Calculated values of minimum direct gaps for 17 crystals that contain tin are collected in the table. The calculations used WC in FLEUR MaX-R8.1. All structures come from an earlier relaxation with PBE, a different method. Only the formula is needed for the mean atomic mass, so this column is not a calculated result.

<table>
<tr><th>crystal</th><th>minimum direct gap (eV)</th><th>mean atomic mass (u)</th></tr>
<tr><td>Ca2TiSnO6 (P4/mmm)</td><td>2.41</td><td>34</td></tr>
<tr><td>SiGeSn2O8 (Cmm2)</td><td>1.09</td><td>39</td></tr>
<tr><td>SrTi2SnO6 (P4/mmm)</td><td>1.67</td><td>40</td></tr>
<tr><td>SiSn3O8 (Cmmm)</td><td>0.89</td><td>43</td></tr>
<tr><td>SnO2 (Pa-3)</td><td>0.56</td><td>50</td></tr>
<tr><td>SnO2 (P4_2/nmc)</td><td>0.72</td><td>50</td></tr>
<tr><td>BaSr2Sn3O9 (P4/mmm)</td><td>1.48</td><td>54</td></tr>
<tr><td>Ba2ZrSnO6 (Fm-3m)</td><td>3.69</td><td>58</td></tr>
<tr><td>Hf2Sn3O10 (R-3m)</td><td>1.66</td><td>58</td></tr>
<tr><td>Si2Sn (C2/m)</td><td>0.53</td><td>58</td></tr>
<tr><td>Sr2SnPbO6 (C2/m)</td><td>0.87</td><td>60</td></tr>
<tr><td>CaSnBi2O6 (R-3)</td><td>2.77</td><td>67</td></tr>
<tr><td>SnPbO3 (cubic perovskite)</td><td>1.93</td><td>75</td></tr>
<tr><td>SnBrCl (P4/nmm)</td><td>2.60</td><td>78</td></tr>
<tr><td>K2SnTe3 (Cmce)</td><td>0.93</td><td>97</td></tr>
<tr><td>Cs2SnI6 (Fm-3m)</td><td>0.20</td><td>127</td></tr>
<tr><td>Tl2CdSnTe4 (I-42m)</td><td>0.51</td><td>144</td></tr>
</table>

The mean atomic mass does not follow the minimum direct gap in any clear way across these crystals. The minimum direct gap is largest for Ba2ZrSnO6 (3.69 eV) and smallest for Cs2SnI6 (0.20 eV).

Not all of these crystals are known to exist outside calculations. Results of this kind do not show which ones can be made.